Point defects in crystals that contain selenium: gap between filled and empty levels and defect formation energy

We start from a table of 8 point defects in crystals that contain selenium. For each one it gives the gap between filled and empty levels and defect formation energy, as calculated with PBEsol in Quantum ESPRESSO.

<table>
<tr><th>crystal</th><th>crystal structure</th><th>defect</th><th>gap between filled and empty levels (eV)</th><th>defect formation energy (eV)</th></tr>
<tr><td>Zn2CdSeS2</td><td>Imm2</td><td>Cd-on-Zn antisite (next to 4 S), cell of 30 atoms</td><td>1.141</td><td>0.4</td></tr>
<tr><td>Pb2TeSe</td><td>C2/m</td><td>Pb-on-Te antisite (site 2 of 2), cell of 24 atoms</td><td>0.000</td><td>2.2</td></tr>
<tr><td>GaCuSe2</td><td>I-42d</td><td>Ga-on-Cu antisite, cell of 32 atoms</td><td>0.000</td><td>1.5</td></tr>
<tr><td>Cd3HgSe4</td><td>P-43m</td><td>Cd vacancy, cell of 31 atoms</td><td>0.000</td><td>3.1</td></tr>
<tr><td>Ge2SeS</td><td>–</td><td>Ge-on-Se antisite, sheet, cell of 32 atoms</td><td>0.000</td><td>2.1</td></tr>
<tr><td>MnCdSe2</td><td>C2/m</td><td>Mn-on-Cd antisite, cell of 32 atoms</td><td>0.226</td><td>0.3</td></tr>
<tr><td>NaCrSe2</td><td>R-3m</td><td>Cr vacancy, cell of 27 atoms</td><td>0.000</td><td>2.7</td></tr>
<tr><td>Se</td><td>P3_221</td><td>Se interstitial, cell of 28 atoms</td><td>0.000</td><td>2.2</td></tr>
</table>

If we order the crystals by gap between filled and empty levels, the defect formation energy mostly falls along the list. A case that runs against it is the Cd-on-Zn antisite in Zn2CdSeS2, whose gap between filled and empty levels of 1.141 eV exceeds the 0.226 eV of the Mn-on-Cd antisite in MnCdSe2, while its defect formation energy of 0.4 eV is higher than the value for the Mn-on-Cd antisite in MnCdSe2, 0.3 eV. Splitting the table helps: the 3 crystals that contain cadmium average 1.3 eV in defect formation energy, while the others average 2.1 eV.